Fermi velocity and density of states near the Fermi level of crystals that contain magnesium

For 6 crystals that contain magnesium, we calculated the Fermi velocity and density of states near the Fermi level with PBEsol, using SIESTA 5.4.2. The results are collected in the following table. The column with the mean atomic mass needs no calculation, since the formula alone determines it.

| crystal | structure | mean Fermi velocity (×10⁵ m/s) | mean atomic mass (u) | DOS within 0.2 eV of the Fermi level (states/eV per atom) |
|---|---|---|---|---|
| MgSnSb2 | R3m | 3.560 | 96.6 | 0.151 |
| MgGaIn | I-4m2 | 12.650 | 69.6 | 0.433 |
| MgSiBi2 | P3m1 | 3.411 | 117.6 | 0.455 |
| SrMg | CsCl type | 4.938 | 56.0 | 0.815 |
| LaMg | CsCl type | 3.878 | 81.6 | 0.949 |
| MgNb3 | Cu3Au type | 3.438 | 75.8 | 1.343 |

The mean atomic mass and the Fermi velocity tend to move in opposite directions: where the mean atomic mass is higher, the Fermi velocity is usually lower. An exception: MgSnSb2 has a mean atomic mass of 96.6 u and MgNb3 one of 75.8 u, so the mean atomic mass of MgSnSb2 is higher. Even so, the Fermi velocity of MgSnSb2 (3.560 ×10⁵ m/s) is higher than that of MgNb3 (3.438 ×10⁵ m/s).